Films that contain zirconium: surface energy, density of states near the Fermi level and work function

Table entries give the surface energy, density of states near the Fermi level and work function for 9 films that contain zirconium. These values come from PBE calculations carried out in VASP.

```
crystal         crystal structure    film  surface energy (J/m²)  DOS within 0.2 eV of the Fermi level (states/eV per atom)  work function (eV)
ZrGe(100)                    Pnma   7.1 Å                    2.0                                                      0.534               2.791
Zr2CS(11-20)             P6_3/mmc   8.6 Å                    2.2                                                      0.506               3.226
Zr2TiNbN4(010)               C2/m   4.7 Å                    2.5                                                      0.592               3.238
ZrWSi2(010)                Pmc2_1  20.0 Å                    1.9                                                      0.675               3.457
Zr2Hf3N5(100)                C2/m   4.7 Å                    2.5                                                      0.324               3.897
ZrInCuBi(100)              P4/nmm   8.4 Å                    0.4                                                      0.618               3.900
ZrTaC2(10-10)                R-3m   5.6 Å                    3.5                                                      0.561               4.072
ZrTe(11-20)               WC type   3.8 Å                    0.9                                                      1.419               4.191
Zr3VO8(001)                  Immm  10.2 Å                    0.5                                                      0.210               4.660
```

The density of states near the Fermi level ranges from 0.210 states/eV per atom for Zr3VO8(001) to 1.419 states/eV per atom for ZrTe(11-20). No clear trend connects the density of states near the Fermi level with the surface energy here.